Results for crystals that contain magnesium: entropy at 298 K and birefringence

Calculations with PBEsol in VASP 6.6.1 yield the entropy at 298 K and birefringence of 11 crystals that contain magnesium, which the table collects.

\begin{tabular}{lrr}
\hline
crystal & entropy at 298 K (J/(K·mol of atoms)) & birefringence, extraordinary less ordinary index \\
\hline
MgCdC2O6 (R-3) & 16.2 & -0.2318 \\
MgZn3O4 (Pm-3m) & 21.4 & 0.0000 \\
MgO (zinc blende) & 15.0 & 0.0000 \\
MgSiO3 (R-3) & 10.9 & -0.0353 \\
KMgF3 (cubic perovskite) & 24.6 & 0.0000 \\
RbMgF3 (cubic perovskite) & 25.3 & 0.0000 \\
MgS (rock salt) & 25.1 & 0.0000 \\
MgSe (wurtzite) & 33.4 & 0.0298 \\
MgO (P4\_2/mnm) & 15.1 & -0.0175 \\
MgZnGe2O6 (R3) & 16.0 & -0.0643 \\
Li4MgZn3As4 (P-43m) & 29.1 & 0.0000 \\
\hline
\end{tabular}

As a tendency, the birefringence is higher in those crystals whose entropy at 298 K is higher. The tendency does not hold for MgCdC2O6 and MgO (zinc blende). Although MgCdC2O6 has a higher entropy at 298 K (16.2 J/(K·mol of atoms), compared with 15.0 J/(K·mol of atoms)), its birefringence is lower: -0.2318 against 0.0000.